For 7 crystals of space group P3m1 I ran HSE06@PBE calculations in GPAW. The table shows the resulting minimum direct gaps. All geometries had been relaxed with PBEsol before I ran these calculations. The mean atomic mass column comes straight from the chemical formula, not from the calculations.

| crystal | minimum direct gap (eV) | mean atomic mass (u) |
|---|---|---|
| Al2Ga3InN6 | 2.20 | 38 |
| Mg4SiSnO8 | 4.74 | 27 |
| MgZnHgTe3 | 1.25 | 112 |
| Hf2SiGeO8 | 5.49 | 49 |
| Mg2TeS | 2.16 | 52 |
| Al3Ga3AsP5 | 2.22 | 43 |
| AlGaAsP | 1.98 | 51 |

Hf2SiGeO8 has the largest minimum direct gap in the table at 5.49 eV, and MgZnHgTe3 has the smallest minimum direct gap at 1.25 eV. Crystals with a higher mean atomic mass mostly have a smaller minimum direct gap, though not in every case. I'd point to Hf2SiGeO8 and Al2Ga3InN6 as one exception. The mean atomic mass is 49 u for Hf2SiGeO8 and 38 u for Al2Ga3InN6, while the minimum direct gap is 5.49 eV for Hf2SiGeO8 and 2.20 eV for Al2Ga3InN6, so the minimum direct gap of Hf2SiGeO8 is larger despite its higher mean atomic mass.